Here are 18 tungsten-doped crystals with their substitution energy, change in volume per atom, distance to the site's neighbours and density of states near the Fermi level. None of these numbers were measured. They come from PBEsol calculations run in Quantum ESPRESSO.

\begin{tabular}{lrrrrrr}
\hline
crystal & crystal structure & defect & substitution energy (eV) & change in volume (\%) & mean distance to neighbours (Å) & DOS within 0.4 eV of the Fermi level (states/eV per atom) \\
\hline
RuO2 & P4\_2/mnm & W-doped, cell of 24 atoms & -2.933 & 1.6 & 1.9395 & 0.61 \\
CrN & rock salt & W-doped, cell of 32 atoms & 0.294 & 2.1 & 2.0940 & 0.86 \\
TiMoN2 & P6\_3/mmc & W-doped, cell of 32 atoms & 0.111 & 0.2 & 2.1212 & 0.40 \\
NbCrN & P4/nmm & W-doped, cell of 24 atoms & 1.778 & -0.6 & 2.1425 & 0.40 \\
Ti2NbMoN4 & P-3m1 & W-doped, cell of 32 atoms & 0.272 & 0.1 & 2.1606 & 0.57 \\
HfTi3C3N & R3m & W-doped, cell of 32 atoms & 1.252 & -0.1 & 2.1654 & 0.24 \\
Zr3O & P6\_322 & W-doped, cell of 24 atoms & 1.893 & -1.8 & 2.1684 & 0.66 \\
HfTi2N3 & P-3m1 & W-doped, cell of 24 atoms & 3.395 & -1.4 & 2.1956 & 0.39 \\
Hf3TiN4 & Pmmm & W-doped, cell of 32 atoms & 3.542 & -1.0 & 2.2183 & 0.34 \\
Zr2Hf2CN3 & R-3m & W-doped, cell of 32 atoms & 3.705 & -1.1 & 2.2507 & 0.27 \\
TiB2 & P6/mmm & W-doped, cell of 24 atoms & 2.162 & 0.0 & 2.3697 & 0.20 \\
TaB2 & P6/mmm & W-doped, cell of 24 atoms & 1.736 & -0.5 & 2.4148 & 0.31 \\
V & bcc & W-doped, cell of 32 atoms & -0.175 & 0.7 & 2.5926 & 1.55 \\
TiMoSi4 & F222 & W-doped, cell of 36 atoms & 0.469 & 0.0 & 2.6482 & 0.37 \\
Mo & bcc & W-doped, cell of 32 atoms & -0.012 & 0.1 & 2.7121 & 0.63 \\
TaNbAl6 & P4/mmm & W-doped, cell of 32 atoms & 1.245 & -0.8 & 2.7981 & 0.18 \\
Nb3Ir & Pm-3n & W-doped, cell of 32 atoms & 0.511 & -0.4 & 2.9526 & 0.77 \\
Zr3Ta3Mo2Si4 & Amm2 & W-doped, cell of 24 atoms & 0.196 & -0.1 & 3.0193 & 0.64 \\
\hline
\end{tabular}

At the top for change in volume per atom stands W-doped CrN, with 2.1 %. At the bottom stands W-doped Zr3O, with −1.8 %. There is a clear trend. A larger change in volume per atom tends to come with a lower substitution energy. A few crystals may break it. W-doped TiB2 and W-doped TaNbAl6 go against the trend. The change in volume per atom is 0.0 % for W-doped TiB2 and −0.8 % for W-doped TaNbAl6. But the substitution energy is 2.162 eV for W-doped TiB2 and 1.245 eV for W-doped TaNbAl6, so it is higher for W-doped TiB2. On average, the change in volume per atom is −1.0 % for the 3 crystals that contain zirconium, and 0.0 % for the others.